**Summary of work function, mean nearest-neighbour distance and surface energy across films with (100) faces**

Below are work function, mean nearest-neighbour distance and surface energy of 10 films with (100) faces. All values come from PBE calculations run in SIESTA.

| crystal | crystal structure | film | work function (eV) | mean nearest-neighbour distance (Å) | surface energy (J/m²) |
|---|---|---|---|---|---|
| Al3Sn(100) | I4/mmm | 4.3 Å | 4.13 | 2.908 | 0.6 |
| TiCd(100) | P4/nmm | 8.6 Å | 3.36 | 2.808 | 1.3 |
| Zn3Ge(100) | I4/mmm | 6.0 Å | 4.20 | 2.761 | 0.9 |
| TaNbSe8(100) | P422 | 18.0 Å | 5.22 | 2.634 | 0.1 |
| LaTiSi2(100) | Pmn2_1 | 9.3 Å | 2.88 | 2.618 | 1.1 |
| NiSi(100) | Pnma | 5.1 Å | 4.71 | 2.294 | 2.2 |
| NbWO4(100) | Cmmm | 10.6 Å | 4.42 | 1.974 | 1.5 |
| TiNbO4(100) | Cmmm | 9.9 Å | 4.79 | 1.938 | 0.8 |
| PdF4(100) | I4_1md | 9.9 Å | 8.64 | 1.917 | 0.6 |
| VO2(100) | P4_2/mnm | 4.5 Å | 5.31 | 1.796 | 0.7 |

In most cases a larger work function comes with a smaller mean nearest-neighbour distance. The comparison between TaNbSe8(100) and NbWO4(100) breaks the pattern. The work function is 5.22 eV for TaNbSe8(100) and 4.42 eV for NbWO4(100), but the mean nearest-neighbour distance of TaNbSe8(100), 2.634 Å, is larger than the 1.974 Å found for NbWO4(100). Likewise, Al3Sn(100) has a larger work function than LaTiSi2(100) (4.13 eV against 2.88 eV) while its mean nearest-neighbour distance (2.908 Å) is larger than that of LaTiSi2(100) (2.618 Å).